For 16 crystals that contain titanium we computed the band gaps with MGGAC in VASP 6.6.1, and the results are collected in the table. We did not relax the structures with the same method. They had been relaxed with r2SCAN before these calculations. The mean atomic mass is included for reference and is simply worked out from the formula of each crystal.

```
crystal	band gap (eV)	mean atomic mass (u)
BaTiO3 (Amm2)	2.87	47
TiO2 (I4_1/amd)	2.82	27
TiSnF6 (Fm-3m)	2.55	35
Zr2TiZn3N6 (P31m)	2.22	43
HfTiPb2O6 (P4/mmm)	1.96	74
TiZnN2 (P3m1)	1.56	35
TiSnBr6 (Fm-3m)	1.47	81
MgTiN2 (R-3m)	0.89	25
Ba2TiSnS6 (P4mm)	0.31	63
TiSi (Pnma)	0.00	38
TiGe (Pnma)	0.00	60
TiN (Cm)	0.00	31
TiNbSi4 (C2/m)	0.00	42
HfTiPd6 (P4/mmm)	0.00	108
TiWSiC (R3m)	0.00	68
TiVO4 (I4_1md)	0.00	27
```

For this set of crystals there is no obvious connection between the band gap and the mean atomic mass. The mean band gap is 0.00 eV among the 3 crystals that contain silicon and 1.28 eV among the rest.